Calculations with PBE in CP2K give the effective electron mass, effective hole mass and minimum direct gap listed below for 8 crystals of space group Amm2. The structures entering these calculations were taken from an earlier relaxation with PBEsol. The column of mean atomic mass requires no calculation, as it is determined by the formula.

| crystal | mean atomic mass (u) | electron mass (mₑ) | hole mass (mₑ) | minimum direct gap (eV) |
|---|---|---|---|---|
| NbPb2SbO6 | 73 | 0.57 | 0.88 | 2.1 |
| KLaHf2O6 | 63 | 0.54 | 1.29 | 3.9 |
| PbPN3 | 56 | 0.27 | 0.84 | 0.5 |
| NbSn2SbO6 | 55 | 0.40 | 0.57 | 1.3 |
| TaSbO5 | 55 | 0.47 | 2.05 | 1.6 |
| Sr2ScTaO6 | 50 | 0.47 | 1.49 | 1.6 |
| NbGe2SbO6 | 46 | 0.45 | 0.68 | 1.8 |
| MgZn3O4 | 36 | 0.22 | 0.61 | 1.3 |

The effective electron mass is largest for NbPb2SbO6, at 0.57 mₑ, and smallest for MgZn3O4, at 0.22 mₑ. The table shows a tendency for the effective electron mass to be larger in crystals whose minimum direct gap is larger. One exception concerns NbGe2SbO6 and TaSbO5. The minimum direct gap is larger for NbGe2SbO6 (1.8 eV) than for TaSbO5 (1.6 eV), while the effective electron mass of NbGe2SbO6, at 0.45 mₑ, is smaller than that of TaSbO5, at 0.47 mₑ.